Point defects in crystals that contain selenium compared by change in volume per atom, maximum gap near the Fermi level and distance to the site's neighbours

This table contains calculated values of change in volume per atom, maximum gap near the Fermi level and distance to the site's neighbours for 11 point defects in crystals that contain selenium. All calculations were done in the unnamed plane-wave code using rVV10.

```
crystal     crystal structure                                              defect  change in volume (%)  max. gap near the Fermi level (eV)  mean distance to neighbours (Å)
Se                     P3_121                                            5.56% Al                  -4.9                                 0.2                            2.537
GeSe                     Pnma                                            12.5% Pt                  -2.5                                 0.3                            2.484
SnPbSeS                Pmc2_1                                              25% Sb                  -0.9                                 0.3                            3.070
W4Se7S                     Pm                           P-doped, cell of 24 atoms                  -0.9                                 0.6                            2.429
Ge2SnPbSe4                 Pm  6.25% Cl, +2.25% biaxial strain in the (001) plane                  -0.8                                 0.6                            2.946
Bi2Se3                   R-3m                          Ca-doped, cell of 35 atoms                  -0.7                                 0.4                            2.986
Mo2Te3Se                 P3m1                                            8.33% Sb                  -0.7                                 0.4                            2.820
WMo3Te7Se                P3m1                                            4.76% Sb                  -0.5                                 0.5                            2.811
WSe2                 P6_3/mmc                          As-doped, cell of 24 atoms                  -0.5                                 0.7                            2.563
SiSe2                    Ibam                          In-doped, cell of 48 atoms                   0.6                                 1.3                            2.628
HfSe2               CdI2 type                                            11.1% Te                   1.5                                 0.6                            2.819
```

Crystals with a larger change in volume per atom mostly also have a larger maximum gap near the Fermi level. Ca-doped Bi2Se3 has a larger change in volume per atom than P-doped W4Se7S (-0.7 % against -0.9 %), but its maximum gap near the Fermi level is smaller (0.4 eV against 0.6 eV). The largest change in volume per atom in the table is that of HfSe2 with 11.1% Te, 1.5 %, and the smallest is that of Se with 5.56% Al, -4.9 %.